**Table of elastic constant C44 and electronic permittivity for crystals with the half-Heusler structure**

The table below lists the elastic constant C44 and electronic permittivity of 10 crystals with the half-Heusler structure, calculated with PBEsol in Quantum ESPRESSO.

```
crystal  C44 (GPa)  electronic relative permittivity
NbRuAs        82.4                            22.276
TiCoSb        73.2                            19.848
TaRuP         90.6                            19.015
TiIrSb        72.5                            18.026
ZrRhAs        74.2                            16.769
LiZnP         60.4                             9.995
LiMgP         43.3                             7.048
ZrNF          36.3                             6.823
CsKS           4.0                             3.424
BaHF          25.7                             2.958
```

In terms of elastic constant C44, TaRuP comes out on top with 90.6 GPa, and CsKS at the bottom with 4.0 GPa. A higher elastic constant C44 mostly goes together with a higher electronic permittivity in this table. An exception is found for TaRuP and NbRuAs: TaRuP has the higher elastic constant C44 of the two (90.6 GPa against 82.4 GPa), yet its electronic permittivity is lower (19.015 against 22.276).